## Calculated mean nearest-neighbour distance, maximum zone-centre phonon frequency without LO shift and minimum optical phonon frequency of crystals of space group P4/mmm

SevenNet calculations with SevenNet-0 gave the mean nearest-neighbour distance, maximum zone-centre phonon frequency without LO shift and minimum optical phonon frequency of the 11 crystals of space group P4/mmm tabulated below.

| crystal | mean nearest-neighbour distance (Å) | max. phonon at Γ, no LO shift (cm⁻¹) | min. optical phonon at Γ (cm⁻¹) |
|---|---|---|---|
| TaVC2 | 2.133 | 576.25 | 126 |
| NaCa | 3.841 | 122.96 | 77 |
| Ti2Ta2Co5Ni | 2.518 | 217.91 | 50 |
| Ti2CuRu | 2.672 | 221.23 | 37 |
| CoCuW2 | 2.622 | 218.59 | −67 |
| Ba2Sn3PbO9 | 2.250 | 682.45 | −85 |
| ZrHf2Pb3O9 | 2.252 | 741.18 | −125 |
| FePbCO2 | 2.089 | 473.39 | −147 |
| Sr2TiCrO6 | 2.107 | 522.81 | −195 |
| LiTi2GaO6 | 2.069 | 782.67 | −284 |
| TiSiPb2O6 | 2.029 | 679.13 | −288 |

Of these crystals, NaCa has the largest mean nearest-neighbour distance, at 3.841 Å, and TiSiPb2O6 the smallest mean nearest-neighbour distance, at 2.029 Å. Crystals with a larger mean nearest-neighbour distance mostly have a higher minimum optical phonon frequency. The tendency fails for CoCuW2 compared with TaVC2: mean nearest-neighbour distance 2.622 Å against 2.133 Å, yet minimum optical phonon frequency −67 cm⁻¹ against 126 cm⁻¹, so its minimum optical phonon frequency is lower despite its larger mean nearest-neighbour distance. With almost equal mean nearest-neighbour distance, 2.133 Å for TaVC2 and 2.107 Å for Sr2TiCrO6, the two differ clearly in minimum optical phonon frequency: 126 cm⁻¹ against −195 cm⁻¹.

In the phonon frequency table, a negative value stands for an imaginary frequency, which indicates that the structure is unstable in this form.